**Values of density and mean nearest-neighbour distance for crystals that contain lithium**

Calculations with PET-OMAD-S in UPET 0.3.1 yield the density and mean nearest-neighbour distance of the 8 crystals that contain lithium in the table. Unlike the other columns, the mean atomic mass is fixed by the formula alone.

```
crystal             density (g/cm³)  mean nearest-neighbour distance (Å)  mean atomic mass (u)
Li4Cu3AgS4 (I-42m)             4.28                                2.395                    38
LiCuS (P4_2/mmc)               4.10                                2.381                    34
LiCuBrCl (P3m1)                3.71                                2.358                    46
CsLiF2 (P4/mmm)                3.57                                2.702                    44
Li3Cd (Fm-3m)                  3.13                                2.843                    33
Li2Zn (I4/mmm)                 2.77                                2.703                    26
Li4HCl3 (Pm-3m)                1.87                                2.468                    17
Na7LiS4 (P-43m)                1.86                                2.752                    25
```

Crystals with a larger mean nearest-neighbour distance tend to have a lower density. An exception is Li4Cu3AgS4: its mean nearest-neighbour distance is larger than that of LiCuBrCl (2.395 Å against 2.358 Å), yet its density is higher (4.28 g/cm³ against 3.71 g/cm³).